Calculated volume per atom, Young's modulus and minimum optical phonon frequency of crystals of space group Amm2

This table contains 14 crystals of space group Amm2. Their volume per atom, Young's modulus and minimum optical phonon frequency were not taken from experiment but calculated with PET-MAD-S 1.6 in UPET.

| crystal | volume per atom (Å³) | Young's modulus (GPa) | min. optical phonon at Γ (cm⁻¹) |
|---|---|---|---|
| TiVWN3 | 9.438 | 560.2 | 183.4 |
| Ta2NbCN2 | 11.635 | 406.3 | 173.9 |
| AgRu5WMo | 14.291 | 299.8 | 92.2 |
| Ti3Mo3Si4 | 14.586 | 287.3 | 113.7 |
| TaNbMoP3 | 15.341 | 280.2 | 98.5 |
| Ti3Al4Mo3 | 15.839 | 255.4 | 116.3 |
| ZrMoSi3Ge | 15.094 | 245.5 | 125.5 |
| GaB3P2N2 | 10.414 | 191.1 | 168.5 |
| TiAl4Mo | 15.258 | 181.2 | 190.1 |
| HfTiGe2 | 17.122 | 104.1 | 54.9 |
| AlIn3Sb2P2 | 28.637 | 67.1 | 40.5 |
| Y2GaIn2As | 23.257 | 50.8 | 43.6 |
| Ca2AgPb | 28.925 | 50.6 | 66.6 |
| MgHg3S4 | 25.258 | 38.3 | 12.8 |

The minimum optical phonon frequency ranges from 12.8 cm⁻¹ for MgHg3S4 to 190.1 cm⁻¹ for TiAl4Mo. For most crystals in the table, a higher minimum optical phonon frequency is accompanied by a smaller volume per atom. An exception to this tendency is Ti3Al4Mo3: its minimum optical phonon frequency is higher than that of AgRu5WMo (116.3 cm⁻¹ against 92.2 cm⁻¹), yet its volume per atom is larger (15.839 Å³ against 14.291 Å³). Of the crystals listed, 3 contain nitrogen. Their mean minimum optical phonon frequency is 175.3 cm⁻¹, against 86.8 cm⁻¹ for the remaining entries.